## Comparison of crystals that contain magnesium by band gaps

Listed are 10 crystals that contain magnesium together with their band gaps. The numbers come from calculations with rSCAN, run in VASP 6.6.1. Structures were relaxed with PBE first, and the properties were then calculated on those fixed structures with a different method. The mean atomic mass column is derived from the formula and is not a computed property.

| crystal | structure | band gap (eV) | mean atomic mass (u) |
|---|---|---|---|
| Li3Mg5 | P3m1 | 0.00 | 17.8 |
| MgTiO3 | C2/m | 3.13 | 24.0 |
| Mg10ZnCdO12 | P-1 | 3.73 | 25.5 |
| Mg3Si2SnN6 | P31m | 0.73 | 27.7 |
| Mg5Se2S3 | R3m | 3.26 | 37.6 |
| MgIn4CdO8 | F-43m | 1.83 | 51.7 |
| MgCo6Ge6 | P6/mmm | 0.00 | 62.6 |
| MgSnSeS | R3m | 0.73 | 63.5 |
| MgZn3TeSe2S | Pm | 1.04 | 67.3 |
| MgBeTe4 | P2_1/c | 0.70 | 90.6 |

If you sort the entries by band gap, the mean atomic mass does not follow any clear pattern.